Each row gives transverse speed of sound, Poisson's ratio and density for one of 6 crystals that contain nickel. The values come from LDA calculations in VASP 6.6.1.

| crystal | structure | transverse speed of sound (km/s) | Poisson's ratio | density (g/cm³) |
|---|---|---|---|---|
| In2Ni3Au | P6/mmm | 2.15 | 0.3458 | 10.53 |
| NiAg5Sn2 | Pmm2 | 1.79 | 0.3778 | 10.43 |
| Ni2PdPtSi2 | P3m1 | 2.24 | 0.3644 | 10.28 |
| Ni3Si | Cu3Au type | 3.83 | 0.2937 | 8.38 |
| TiNiGe | half-Heusler | 3.68 | 0.2692 | 6.96 |
| Al5Ni2Cu2Pt | P3m1 | 3.14 | 0.2961 | 6.95 |

In most cases, the crystal with the higher density has the lower transverse speed of sound. Compare Ni3Si with Al5Ni2Cu2Pt. The density is 8.38 g/cm³ for Ni3Si and 6.95 g/cm³ for Al5Ni2Cu2Pt. The transverse speed of sound is 3.83 km/s for Ni3Si and 3.14 km/s for Al5Ni2Cu2Pt, so Ni3Si has the higher transverse speed of sound despite its higher density. For In2Ni3Au the density is 10.53 g/cm³, the highest value here. For Al5Ni2Cu2Pt it is 6.95 g/cm³, the lowest value.